Table: band gap and lattice parameter a of crystals of space group Pmmn

The table below lists the band gap and lattice parameter a of 7 crystals of space group Pmmn, calculated with rVV10 in the unnamed code. The mean atomic mass needs no calculation, since it follows from the formula alone.

```
crystal  mean atomic mass (u)  band gap (eV)   a (Å)
TiClO                   33.11            0.0  3.2724
VClO                    34.13            0.0  3.3778
CrClO                   34.48            0.7  3.2265
FeClO                   35.76            0.0  3.3186
Nb2S5                   49.44            0.6  4.5692
CrSBr                   54.65            0.4  3.5713
WMoTe4                 131.70            0.8  3.5989
```

If the crystals are compared in pairs, the one with the larger lattice parameter a usually also has the higher mean atomic mass. The trend does not hold everywhere. Compare TiClO and CrClO, with a lattice parameter a of 3.2724 Å and 3.2265 Å respectively. Although TiClO has the larger lattice parameter a, its mean atomic mass of 33.11 u is lower than the 34.48 u found for CrClO. Averaged over the 4 crystals that contain chlorine, the lattice parameter a is 3.2988 Å. The remaining crystals average 3.9131 Å. Of the crystals in the table, Nb2S5 has the largest lattice parameter a (4.5692 Å) and CrClO the smallest lattice parameter a (3.2265 Å).